Calculations with r2SCAN in the unnamed plane-wave code give the effective electron mass and minimum direct gap of the 18 crystals that contain gallium collected in the table. Before these calculations, the structures were relaxed with PBE.

\begin{tabular}{lrrr}
\hline
crystal & structure & electron mass (mₑ) & minimum direct gap (eV) \\
\hline
Al2Ga2InSb5 & R3m & 0.03 & 0.300 \\
Ga3As2P & Imm2 & 0.06 & 1.064 \\
GaIn5P6 & Cm & 0.07 & 0.965 \\
GaIn4P5 & R3m & 0.08 & 0.744 \\
Ga2CdTe4 & I-4 & 0.14 & 1.478 \\
YGa5N6 & P3m1 & 0.18 & 1.893 \\
GaInO3 & R-3 & 0.20 & 2.274 \\
GaInO3 & Cm & 0.21 & 1.743 \\
ScGa2N3 & P6\_3mc & 0.22 & 2.473 \\
Al3Ga2BN6 & Cm & 0.30 & 3.744 \\
Ba2GaPO6 & Pmm2 & 0.33 & 1.962 \\
Y2AlGa2InN6 & P1 & 0.36 & 2.603 \\
Sc2GaInO6 & Cm & 0.46 & 3.738 \\
Sc3Ga2N5 & C2/m & 0.50 & 1.947 \\
GaPO4 & P3\_121 & 0.50 & 5.184 \\
Al3Ga2CuO8 & P1 & 0.53 & 0.836 \\
Lu4NbGaO10 & Cc & 0.59 & 3.923 \\
KGaF4 & I-4m2 & 0.67 & 6.024 \\
\hline
\end{tabular}

As a rule, though not always, the crystals whose minimum direct gap is larger are also those whose effective electron mass is larger. An exception is GaInO3 (R-3): its minimum direct gap is larger than that of Al3Ga2CuO8 (2.274 eV against 0.836 eV), yet its effective electron mass is smaller (0.20 mₑ against 0.53 mₑ). Looking down the column for effective electron mass, we find the largest value for KGaF4 (0.67 mₑ) and the smallest for Al2Ga2InSb5 (0.03 mₑ).